### Films that contain palladium: computed density of states near the Fermi level and work function

The table lists the density of states near the Fermi level and work function of 18 films that contain palladium, which we calculate with PBE in Quantum ESPRESSO 7.5. We take the crystal structures as relaxed with PBEsol and do not relax them again.

```
crystal	crystal structure	film	DOS within 0.2 eV of the Fermi level (states/eV per atom)	work function (eV)
Pd2Pt(111)	–	13 Å, Pt at the surface	2.1	5.735
PdPt(101)	–	14 Å, Pt at the surface	1.9	5.462
AuPd3Pt2(101)	–	14 Å, Au at the surface	1.6	5.290
PdRu3(111)	Cu3Au type	8.7 Å	1.5	5.032
Ti2ZnPd(110)	P4/mmm	9.0 Å	1.5	4.524
Ni3Pd2(001)	–	9 Å, Pd at the surface	1.5	5.075
AuPd(11-20)	R-3m	8.5 Å	1.0	5.053
TiPd3(111)	Cu3Au type	4.5 Å	0.9	4.954
TiAlPd2(110)	–	9 Å, Ti at the surface	0.7	4.058
PdPtSi2(100)	Pmn2_1	3.6 Å	0.6	4.918
LiInAgPd(110)	F-43m	9.0 Å	0.5	4.192
PdTe2(10-10)	CdI2 type	17.5 Å	0.4	4.715
NiPdSiGe(100)	Pmn2_1	6.9 Å	0.4	4.555
PdGe(001)	Pnma	12.4 Å	0.4	4.445
AlPd(110)	–	9 Å, Al at the surface	0.4	4.744
Pd2SiGe(100)	P2_1	14.8 Å	0.4	4.534
PdSi(100)	Pnma	16.6 Å	0.4	4.905
Ni3PdSi4(001)	–	11 Å, Pd at the surface	0.3	4.513
```

Among the crystals, Pd2Pt(111) reaches the largest work function with 5.735 eV, while TiAlPd2(110) shows the smallest work function with 4.058 eV. Sorting by density of states near the Fermi level, we find that the work function mostly rises along with it. TiAlPd2(110) departs from this tendency. Its density of states near the Fermi level is higher than that of PdTe2(10-10) (0.7 states/eV per atom against 0.4 states/eV per atom), but its work function is smaller (4.058 eV against 4.715 eV). A further exception appears for Ti2ZnPd(110) and PdPtSi2(100). Although Ti2ZnPd(110) has the higher density of states near the Fermi level, with 1.5 states/eV per atom against 0.6 states/eV per atom for PdPtSi2(100), the calculation gives Ti2ZnPd(110) a work function of 4.524 eV, which is smaller than the 4.918 eV of PdPtSi2(100).